## The maximum shift of a host atom, defect formation energy and outward shift of the neighbours of point defects in crystals that contain copper

In the table below are the maximum shift of a host atom, defect formation energy and outward shift of the neighbours of 15 point defects in crystals that contain copper. These values were not taken from elsewhere but calculated by us with PET-MAD-S 1.6 in UPET.

```json
[
  {"crystal": "LiIn2CuTe4", "crystal structure": "I-4", "defect": "In-on-Li antisite, +2% biaxial strain in the (001) plane, cell of 32 atoms", "max. shift of a host atom (Å)": 0.12, "defect formation energy (eV)": 2.1, "mean outward shift of neighbours (Å)": 0.11},
  {"crystal": "Cu6PtRh", "crystal structure": "P-6m2", "defect": "Cu vacancy (site 2 of 2), cell of 23 atoms", "max. shift of a host atom (Å)": 0.06, "defect formation energy (eV)": 1.3, "mean outward shift of neighbours (Å)": -0.02},
  {"crystal": "AlCu2Ag2", "crystal structure": "I4mm", "defect": "Al-on-Cu antisite (13-fold site), cell of 25 atoms", "max. shift of a host atom (Å)": 0.07, "defect formation energy (eV)": -0.5, "mean outward shift of neighbours (Å)": 0.01},
  {"crystal": "LiZr4CuS8", "crystal structure": "F-43m", "defect": "Cu-on-S antisite (next to 1 Li and 3 Zr), cell of 28 atoms", "max. shift of a host atom (Å)": 1.85, "defect formation energy (eV)": 4.4, "mean outward shift of neighbours (Å)": 0.48},
  {"crystal": "LaCuSb2", "crystal structure": "P4/nmm", "defect": "La vacancy, cell of 31 atoms", "max. shift of a host atom (Å)": 0.24, "defect formation energy (eV)": 4.3, "mean outward shift of neighbours (Å)": -0.08},
  {"crystal": "CuAg11Sn4", "crystal structure": "Fmm2", "defect": "Ag vacancy (site 4 of 5), cell of 31 atoms", "max. shift of a host atom (Å)": 0.11, "defect formation energy (eV)": 0.4, "mean outward shift of neighbours (Å)": -0.04},
  {"crystal": "Al5CuWMo", "crystal structure": "P4/mmm", "defect": "Al-on-W antisite, cell of 32 atoms", "max. shift of a host atom (Å)": 0.11, "defect formation energy (eV)": 1.0, "mean outward shift of neighbours (Å)": 0.00},
  {"crystal": "AlGaCu2Se4", "crystal structure": "I-4", "defect": "Al vacancy, cell of 39 atoms", "max. shift of a host atom (Å)": 0.14, "defect formation energy (eV)": 3.2, "mean outward shift of neighbours (Å)": -0.13},
  {"crystal": "ZnCu", "crystal structure": "R-3m", "defect": "Zn-on-Cu antisite, cell of 32 atoms", "max. shift of a host atom (Å)": 0.04, "defect formation energy (eV)": 0.3, "mean outward shift of neighbours (Å)": 0.02},
  {"crystal": "LiCu3", "crystal structure": "I4/mmm", "defect": "Cu vacancy (site 1 of 2), −0.5% biaxial strain in the (110) plane, cell of 31 atoms", "max. shift of a host atom (Å)": 0.14, "defect formation energy (eV)": 1.2, "mean outward shift of neighbours (Å)": -0.02},
  {"crystal": "In2CuAgS4", "crystal structure": "P-4m2", "defect": "In-on-Cu antisite, cell of 32 atoms", "max. shift of a host atom (Å)": 0.19, "defect formation energy (eV)": 1.4, "mean outward shift of neighbours (Å)": 0.19},
  {"crystal": "CuPt", "crystal structure": "P4/mmm", "defect": "Cu vacancy (next to 12 Cu), cell of 23 atoms", "max. shift of a host atom (Å)": 0.07, "defect formation energy (eV)": 1.0, "mean outward shift of neighbours (Å)": -0.05},
  {"crystal": "Sc3AlCu2", "crystal structure": "P4/mmm", "defect": "Sc vacancy (8-fold site), cell of 23 atoms", "max. shift of a host atom (Å)": 1.19, "defect formation energy (eV)": 2.4, "mean outward shift of neighbours (Å)": 0.03},
  {"crystal": "Al3InCu2", "crystal structure": "Fmm2", "defect": "In-on-Cu antisite, cell of 36 atoms", "max. shift of a host atom (Å)": 0.28, "defect formation energy (eV)": 1.8, "mean outward shift of neighbours (Å)": 0.15},
  {"crystal": "Al6CoNiCu2", "crystal structure": "P3m1", "defect": "Al vacancy (next to 3 Cu and 3 Ni), cell of 29 atoms", "max. shift of a host atom (Å)": 0.10, "defect formation energy (eV)": 2.4, "mean outward shift of neighbours (Å)": -0.02}
]
```

Among these crystals, the Cu-on-S antisite in LiZr4CuS8 has the largest maximum shift of a host atom, at 1.85 Å, while the Zn-on-Cu antisite in ZnCu has the smallest, at 0.04 Å. There is a general tendency for the maximum shift of a host atom to be larger where the defect formation energy is higher, even if not every crystal follows it.

The comparison between the Al vacancy in Al6CoNiCu2 and the Cu vacancy in LiCu3 runs the other way. Although the defect formation energy of the Al vacancy in Al6CoNiCu2 is higher, at 2.4 eV against 1.2 eV, its maximum shift of a host atom is smaller, at 0.10 Å against 0.14 Å. Another pair that departs from the tendency is the Cu vacancy in Cu6PtRh and the Ag vacancy in CuAg11Sn4. Although the defect formation energy of the Cu vacancy in Cu6PtRh is higher, at 1.3 eV compared with 0.4 eV, its maximum shift of a host atom is smaller, with 0.06 Å against 0.11 Å for the Ag vacancy in CuAg11Sn4. Each defect is treated as neutral, and its energy is calculated for atoms exchanged with the pure elements.